6 films that contain strontium. Columns: band gap, ionisation energy and electron affinity. Values calculated with PBE, run in CP2K. Crystal structures were relaxed with r2SCAN before these calculations.

```
crystal         crystal structure    film  band gap (eV)  ionisation energy (eV)  electron affinity (eV)
SrHfO3(001)                  Pnma  11.5 Å           3.71                     5.7                   1.976
Sr3P4(010)                   Fdd2  12.9 Å           0.95                     3.2                   2.300
KSrCO3F(11-20)              P-6m2  13.1 Å           3.62                     5.4                   1.779
SrAgAs(11-20)            P6_3/mmc   4.4 Å           0.64                     3.8                   3.128
BaSrF4(100)                P4/nmm   8.4 Å           5.55                     6.4                   0.835
Sr2MgWO6(100)                I4/m  11.1 Å           1.91                     5.5                   3.543
```

Range of electron affinity: from 0.835 eV for BaSrF4(100) to 3.543 eV for Sr2MgWO6(100). Where the electron affinity is larger, the band gap is mostly smaller. Exception: SrHfO3(001) has the larger electron affinity (1.976 eV vs 1.779 eV for KSrCO3F(11-20)), but its band gap is larger (3.71 eV vs 3.62 eV).